This table collects calculated distance to the site's neighbours and change in volume per atom for 11 point defects in crystals that contain silicon. The calculations were carried out in UPET 0.3.1 with PET-OMat-S.

```
crystal     crystal structure                      defect  mean distance to neighbours (Å)  change in volume (%)
Co2NiPtSi4                 Pm                    6.25% Al                           2.5255                   0.5
Ti3NiSi4                   Pm                    12.5% As                           2.5834                   1.2
Si2Ge13Sn                P3m1   P-doped, cell of 48 atoms                           2.4982                  -0.4
WSiC2                    P3m1                      25% In                           2.2144                   3.7
Si5SnC6                  P3m1  Ga-doped, cell of 48 atoms                           2.0318                   0.9
Ti4Si3Ge                 Fmmm                    16.7% As                           2.8685                   2.6
NiSi2                fluorite                      25% Co                           2.3177                  -1.8
ZrSiO4               I4_1/amd  Bi-doped, cell of 48 atoms                           2.0632                   3.9
SiGe7                      Cm   P-doped, cell of 32 atoms                           2.4539                   0.2
SiGe                     Imm2                      10% As                           2.5153                   0.5
W2Si3Ge                I4_1md  Sn-doped, cell of 24 atoms                           2.7565                   2.9
```

The change in volume per atom ranges from -1.8 % for NiSi2 with 25% Co up to 3.9 % for Bi-doped ZrSiO4. In this table there is no clear relationship between the change in volume per atom and the distance to the site's neighbours.